### Calculated band gap and electron affinity for films with (010) faces

This table collects calculated band gap and electron affinity for 7 films with (010) faces. The calculations used LDA and were carried out in GPAW. The calculations use geometries relaxed earlier with PBEsol.

| crystal | crystal structure | film | band gap (eV) | electron affinity (eV) |
|---|---|---|---|---|
| CsGaSe3(010) | P2_1/c | 6.4 Å | 1.92 | 2.61 |
| MgZn2CdTe4(010) | Cm | 6.6 Å | 1.73 | 3.79 |
| In4Te3O3(010) | Cm | 8.3 Å | 0.72 | 4.80 |
| ZrTiPb2O6(010) | Amm2 | 12.0 Å | 2.30 | 3.46 |
| Sc2AlIn3N6(010) | – | 10 Å, N at the surface | 0.42 | 3.88 |
| AlIn2P3(010) | Cc | 6.1 Å | 0.54 | 4.97 |
| HfO2(010) | P2_12_12 | 7.7 Å | 2.06 | 2.07 |

There is an inverse tendency: where the band gap is larger, the electron affinity is usually smaller. In4Te3O3(010) is an exception to this: its band gap is larger than that of Sc2AlIn3N6(010) (0.72 eV against 0.42 eV), yet its electron affinity is larger (4.80 eV against 3.88 eV). Across the table, ZrTiPb2O6(010) is at the top end of the band gap range with 2.30 eV, and Sc2AlIn3N6(010) is at the bottom end with 0.42 eV. A mean band gap of 0.56 eV is found for the 3 crystals that contain indium. The other crystals average 2.00 eV.